Table of electron affinity, band gap and ionisation energy, films with (100) faces that contain selenium

Calculations with PBE in GPAW gave the electron affinity, band gap and ionisation energy shown here. The set covers 18 films with (100) faces that contain selenium. The crystal structures were relaxed beforehand with PBEsol.

```json
[
  {"crystal": "Mg2HgTe2Se(100)", "crystal structure": "Imm2", "film": "9.0 Å", "electron affinity (eV)": 3.9, "band gap (eV)": 1.556, "ionisation energy (eV)": 5.46},
  {"crystal": "Hf3Se2O4(100)", "crystal structure": "–", "film": "8 Å, Se at the surface", "electron affinity (eV)": 4.8, "band gap (eV)": 0.867, "ionisation energy (eV)": 5.65},
  {"crystal": "Zn2HgTe2Se(100)", "crystal structure": "Imm2", "film": "8.6 Å", "electron affinity (eV)": 3.9, "band gap (eV)": 1.234, "ionisation energy (eV)": 5.15},
  {"crystal": "Pb5TeSe4(100)", "crystal structure": "C2/m", "film": "12.6 Å", "electron affinity (eV)": 3.7, "band gap (eV)": 0.692, "ionisation energy (eV)": 4.36},
  {"crystal": "Hf2SeO3(100)", "crystal structure": "–", "film": "10 Å, Se at the surface", "electron affinity (eV)": 4.8, "band gap (eV)": 0.775, "ionisation energy (eV)": 5.57},
  {"crystal": "Cd5SeS4(100)", "crystal structure": "Imm2", "film": "8.3 Å", "electron affinity (eV)": 4.3, "band gap (eV)": 1.700, "ionisation energy (eV)": 5.97},
  {"crystal": "Ag2Se(100)", "crystal structure": "Cmcm", "film": "9.2 Å", "electron affinity (eV)": 4.1, "band gap (eV)": 1.365, "ionisation energy (eV)": 5.46},
  {"crystal": "OsSbSe(100)", "crystal structure": "P2_1/c", "film": "11.7 Å", "electron affinity (eV)": 4.5, "band gap (eV)": 0.161, "ionisation energy (eV)": 4.68},
  {"crystal": "Hg3SeS2(100)", "crystal structure": "I-4m2", "film": "6.3 Å", "electron affinity (eV)": 4.5, "band gap (eV)": 0.801, "ionisation energy (eV)": 5.35},
  {"crystal": "MgCdSe2(100)", "crystal structure": "Pmn2_1", "film": "8.5 Å", "electron affinity (eV)": 3.9, "band gap (eV)": 2.062, "ionisation energy (eV)": 6.01},
  {"crystal": "ZrHfSe4(100)", "crystal structure": "I-4m2", "film": "10.5 Å", "electron affinity (eV)": 5.2, "band gap (eV)": 0.518, "ionisation energy (eV)": 5.74},
  {"crystal": "Pb2SeS(100)", "crystal structure": "P4/nmm", "film": "8.6 Å", "electron affinity (eV)": 3.5, "band gap (eV)": 1.045, "ionisation energy (eV)": 4.52},
  {"crystal": "Te8Se(100)", "crystal structure": "C2", "film": "7.4 Å", "electron affinity (eV)": 4.0, "band gap (eV)": 0.786, "ionisation energy (eV)": 4.81},
  {"crystal": "Ta3P3Se2O13(100)", "crystal structure": "–", "film": "10 Å, Se at the surface", "electron affinity (eV)": 4.7, "band gap (eV)": 0.677, "ionisation energy (eV)": 5.34},
  {"crystal": "ZrSe2(100)", "crystal structure": "Pca2_1", "film": "6.7 Å", "electron affinity (eV)": 3.3, "band gap (eV)": 0.772, "ionisation energy (eV)": 4.11},
  {"crystal": "SnPb3Te2Se2(100)", "crystal structure": "C2/m", "film": "21.6 Å", "electron affinity (eV)": 3.6, "band gap (eV)": 0.218, "ionisation energy (eV)": 3.86},
  {"crystal": "TeSe(100)", "crystal structure": "C2", "film": "22.3 Å", "electron affinity (eV)": 4.7, "band gap (eV)": 0.256, "ionisation energy (eV)": 4.93},
  {"crystal": "Ti4SeO7(100)", "crystal structure": "–", "film": "12 Å, Se at the surface", "electron affinity (eV)": 5.3, "band gap (eV)": 1.181, "ionisation energy (eV)": 6.47}
]
```

- A larger electron affinity usually goes with a higher ionisation energy in this table.
- Compare Ta3P3Se2O13(100) and MgCdSe2(100). Ta3P3Se2O13(100) has the larger electron affinity, 4.7 eV against 3.9 eV. Its ionisation energy, 5.34 eV, is still lower than the 6.01 eV of MgCdSe2(100).
- Likewise, OsSbSe(100) does not follow the tendency when set against Mg2HgTe2Se(100). Its electron affinity is 4.5 eV, while Mg2HgTe2Se(100) has 3.9 eV. So OsSbSe(100) has the larger electron affinity. Its ionisation energy of 4.68 eV is still lower than the 5.46 eV of Mg2HgTe2Se(100).
- The 3 crystals that contain lead have a mean ionisation energy of 4.25 eV. The rest average 5.38 eV.